# Computed values: formation energy and density of states near the Fermi level of crystals that contain tantalum

Below you will find 13 crystals that contain tantalum. Their formation energy and density of states near the Fermi level were calculated with WC, and Quantum ESPRESSO was the program used.

```
crystal              formation energy (eV/atom)  DOS within 0.2 eV of the Fermi level (states/eV per atom)
Hf3TaC4 (Pm-3m)                         -0.9528                                                       0.19
TiTaC2 (P4/mmm)                         -0.8748                                                       0.30
Ti2TaSi6 (C222)                         -0.6150                                                       0.30
TaC (rock salt)                         -0.6883                                                       0.31
TaNb3C4 (Pm-3m)                         -0.6413                                                       0.36
TaVN (P4/nmm)                           -0.9923                                                       0.43
TaVCN (P-6m2)                           -0.7528                                                       0.48
Zr2Ta2CN (P3m1)                         -0.8984                                                       0.61
TaNb2 (cubic Laves)                      0.1248                                                       0.78
TaRu3 (Cu3Au type)                      -0.1802                                                       1.10
TaPt3 (Cu3Au type)                      -0.5534                                                       1.27
TaV2 (cubic Laves)                      -0.1107                                                       1.50
TaPd3 (Cu3Au type)                      -0.3387                                                       1.62
```

One trend stands out: when the formation energy is higher, the density of states near the Fermi level is in most cases higher too. Exceptions do occur, such as Ti2TaSi6 compared with Zr2Ta2CN. With -0.6150 eV/atom against -0.8984 eV/atom, Ti2TaSi6 has the higher formation energy, but its density of states near the Fermi level (0.30 states/eV per atom) is lower than that of Zr2Ta2CN (0.61 states/eV per atom). The 6 crystals that contain carbon have a mean formation energy of -0.8014 eV/atom. For the others, the mean is -0.3808 eV/atom. Looking down the column, TaNb2 has the highest formation energy in the table (0.1248 eV/atom), while TaVN has the lowest (-0.9923 eV/atom).